### Band gap, volume per atom and formation energy for crystals that contain oxygen

The table below lists 10 crystals that contain oxygen with their band gap, volume per atom and formation energy. All values were calculated with LDA in SIESTA.

```
crystal    structure  band gap (eV)  volume per atom (Å³)  formation energy (eV/atom)
LiInO2        P4/nmm           1.23                 11.20                      -1.917
HfCdO3           R-3           3.13                 12.57                      -3.005
ZrWO5           I4mm           1.21                 19.16                      -2.855
Sr2CaMoO6      Fm-3m           1.98                 13.46                      -3.133
ZrO2        fluorite           3.26                 10.70                      -4.007
Ca2ScTaO6      Fm-3m           3.05                 12.37                      -3.596
NbWO5           I4mm           0.00                 18.02                      -2.542
CrW3O12           Cm           0.97                 13.25                      -2.350
Na2O          rutile           1.08                 15.72                      -1.411
MgO           P4/nmm           1.73                 15.05                      -2.551
```

On the whole, a larger band gap goes with a lower formation energy in this table. Expect some exceptions. An example that breaks the pattern: LiInO2 (band gap 1.23 eV, formation energy -1.917 eV/atom) and NbWO5 (band gap 0.00 eV, formation energy -2.542 eV/atom). Although the band gap of LiInO2 is larger, its formation energy is higher. Among these crystals, ZrO2 has the largest band gap (3.26 eV) and NbWO5 the smallest (0.00 eV).

Keep in mind that LDA usually underestimates volumes a little, so its densities are slightly too high.